The following values of change in volume per atom and distance to the site's neighbours were calculated for 18 point defects in crystals that contain palladium with PBE, using GPAW.

| crystal | crystal structure | defect | change in volume (%) | mean distance to neighbours (Å) |
|---|---|---|---|---|
| BePdF6 | R-3 | Cu-doped, cell of 32 atoms | -0.091 | 1.968 |
| Cs4PdPtC4 | P-3m1 | Ag-doped, cell of 40 atoms | 0.895 | 2.030 |
| PdPtS2 | Pmmm | 16.7% P | -0.006 | 2.312 |
| PdRuSi2 | Pmn2_1 | 12.5% Zn | 0.934 | 2.589 |
| PdPt3Si3Ge | Pm | 16.7% Al | 0.233 | 2.654 |
| FePd | R-3m | 25% Mn | 1.768 | 2.720 |
| HfAlPd | half-Heusler | 25% Ag | 1.058 | 2.727 |
| PdPt3Si4 | Pm | 25% As | 4.230 | 2.728 |
| PdPtTe2 | Pm | 25% Al | 1.067 | 2.732 |
| Al2AgPd | Heusler | 25% Si | 0.520 | 2.738 |
| Pd4Si3Ge | Pm | 16.7% Sb, −3% biaxial strain in the (010) plane | 4.106 | 2.750 |
| ZnAl4Pd | I222 | In-doped, −1.2% biaxial strain in the (100) plane, cell of 24 atoms | 1.640 | 2.750 |
| AuPd | R-3m | 25% Ag, +0.8% biaxial strain in the (0001) plane | -0.489 | 2.854 |
| In3Pd5 | Pbam | 16.7% Al | -2.354 | 2.857 |
| TiAlPdAs | Pmn2_1 | 25% Zn | 0.548 | 2.860 |
| PdTe2 | Pa-3 | 12.5% Br | -0.093 | 2.913 |
| HfPd2 | I4/mmm | 20% Y, +2.4% biaxial strain in the (001) plane | 1.556 | 2.960 |
| HfPdSi | Pnma | 25% Ta | -1.869 | 3.022 |

No consistent relation between the distance to the site's neighbours and the change in volume per atom is apparent here. In3Pd5 with 16.7% Al and TiAlPdAs with 25% Zn match closely in distance to the site's neighbours (2.857 Å, 2.860 Å) but not in change in volume per atom (-2.354 %, 0.548 %). For the 3 crystals that contain hafnium, the mean distance to the site's neighbours is 2.903 Å. For the remaining crystals it is 2.630 Å.